# Table of density of states near the Fermi level and distance to the site's neighbours for point defects in crystals that contain iron

This table holds calculated density of states near the Fermi level and distance to the site's neighbours for 9 point defects in crystals that contain iron. I ran the calculations in CP2K 2026.2 at the PBE level.

| crystal | crystal structure | defect | DOS within 0.4 eV of the Fermi level (states/eV per atom) | mean distance to neighbours (Å) |
|---|---|---|---|---|
| LiFeP | P4/nmm | 12.5% Cd | 0.456 | 2.80 |
| Li2Fe2AsP | P4mm | 25% Mg | 0.508 | 2.79 |
| NaFeAs | P4/nmm | Co-doped, cell of 24 atoms | 0.577 | 2.37 |
| Li4Fe4As3P | Amm2 | 12.5% Au | 0.617 | 2.82 |
| CaFe2As2 | I4/mmm | 25% Ru | 0.631 | 2.41 |
| HfFe2 | cubic Laves | 25% Zr | 0.708 | 2.94 |
| Fe | bcc | 12.5% Hf | 0.834 | 2.54 |
| FeS | – | 25% Au, sheet | 0.835 | 2.45 |
| HfCrFe2 | P4/mmm | 25% Zr | 1.242 | 2.82 |

The density of states near the Fermi level and the distance to the site's neighbours do not appear to be related in any clear way here.